Calculated maximum atomic spin moment and gap between filled and empty levels for point defects in crystals that contain sulfur

Below are maximum atomic spin moment and gap between filled and empty levels of 7 point defects in crystals that contain sulfur. All values were calculated with r2SCAN in VASP 6.6.1. The input structures are PBE+D3(BJ) relaxed structures.

```
crystal    crystal structure                                      defect  max. spin moment of an atom (μB)  gap between filled and empty levels (eV)
PtSn2S6                P-3m1                   N-doped, cell of 36 atoms                              0.62                                      0.81
NbSeSBr2                C2/m                  Sb-doped, cell of 30 atoms                              0.44                                      0.54
ZrSnS4                  P2/m                                     6.25% P                              0.32                                      0.31
VSn4Se5S5                 Cm                                      10% Cl                              1.71                                      0.29
MoS2                P6_3/mmc                  Bi-doped, cell of 24 atoms                              0.16                                      0.00
WMo3Se2S6               P3m1  Mo vacancy (site 3 of 3), cell of 35 atoms                              0.01                                      0.00
BiSCl                   Pnma                Cl vacancy, cell of 23 atoms                              0.15                                      0.00
```

Maximum atomic spin moment spans from 0.01 μB for the Mo vacancy in WMo3Se2S6 to 1.71 μB for VSn4Se5S5 with 10% Cl. A larger gap between filled and empty levels generally goes with a larger maximum atomic spin moment here, though not in every case. Compare Sb-doped NbSeSBr2 and VSn4Se5S5 with 10% Cl. Sb-doped NbSeSBr2 has a larger gap between filled and empty levels (0.54 eV vs 0.29 eV), but its maximum atomic spin moment is smaller: 0.44 μB vs 1.71 μB. Maximum atomic spin moment averages 0.88 μB over the 3 crystals that contain tin and 0.19 μB over the remaining ones.